The following table holds ionisation energy, minimum direct gap and surface energy of 14 films that contain arsenic, as computed with r2SCAN in GPAW 26.7.0.

```
crystal           crystal structure    film  ionisation energy (eV)  minimum direct gap (eV)  surface energy (J/m²)
In2AsP(001)                   P2_13   3.7 Å                    5.62                     2.24                  0.344
AlGaInAs3(10-10)             P6_3mc   3.5 Å                    5.35                     1.91                  0.497
In2SbAs(11-20)                 P3m1   4.4 Å                    5.36                     1.80                  0.366
AlInAs2(11-20)                  R3m   8.4 Å                    5.44                     1.70                  0.654
Al2CuAsSe2(100)               I-4m2   3.9 Å                    4.90                     1.21                  0.518
CdSnAs2(110)                  I-42d   8.7 Å                    5.18                     1.01                  0.563
Al4As3P(010)                     Cm   6.0 Å                    5.79                     1.50                  0.862
AlAs(11-20)                wurtzite  18.0 Å                    5.57                     2.01                  0.783
GaAs(110)               zinc blende   4.0 Å                    5.51                     2.13                  0.570
CsAsF6(11-20)                   R-3  11.1 Å                    9.68                     6.51                  0.091
Al4AsP3(010)                     Cm   3.9 Å                    6.21                     2.64                  0.778
AlIn2SbAs2(100)                Imm2   8.7 Å                    5.10                     1.27                  0.552
GaInAs2(11-20)                 P3m1   8.3 Å                    5.37                     1.57                  0.502
Ga2SbAs(11-20)                 P3m1   8.4 Å                    5.19                     1.52                  0.481
```

Comparing the minimum direct gap with the surface energy across the table reveals no clear pattern.